The following table gives calculated values for the mean nearest-neighbour distances of 9 crystals that contain silicon. The calculations were carried out in the unnamed plane-wave code with LDA. We should point out that the mean atomic mass is simply obtained from the formula and was not calculated.

| crystal | structure | mean atomic mass (u) | mean nearest-neighbour distance (Å) |
|---|---|---|---|
| SiGe9Sn2 | Cm | 76.6 | 2.439 |
| LaNbSi2O8 | I-4m2 | 34.7 | 1.730 |
| Co2PdIrSi8 | P2/m | 53.4 | 2.296 |
| Ni2SiGe | Cm | 54.5 | 2.270 |
| Co3NiSi4 | R3 | 43.5 | 2.287 |
| CrWSi2Ge2 | Amm2 | 72.9 | 2.549 |
| Pd2SiGe | Cm | 78.4 | 2.433 |
| SiGeSnPb | Pmm2 | 106.7 | 2.544 |
| Hf3Ni2Si3 | Cmcm | 92.1 | 2.412 |

Among these crystals, the mean nearest-neighbour distance is largest for CrWSi2Ge2 and smallest for LaNbSi2O8, with values of 2.549 Å and 1.730 Å respectively. Broadly speaking, the mean atomic mass increases with the mean nearest-neighbour distance in this set, so that a larger mean nearest-neighbour distance generally means a higher mean atomic mass. The tendency does not hold for every pair. Compare CrWSi2Ge2 and Hf3Ni2Si3: CrWSi2Ge2 has the larger mean nearest-neighbour distance (2.549 Å against 2.412 Å), while its mean atomic mass is lower (72.9 u against 92.1 u). Although CrWSi2Ge2 and SiGeSnPb have almost equal mean nearest-neighbour distance, 2.549 Å and 2.544 Å, their values of mean atomic mass are clearly different, 72.9 u and 106.7 u.

It should be kept in mind that such calculations cannot show whether every one of these crystals can be made, and some of them exist only on paper.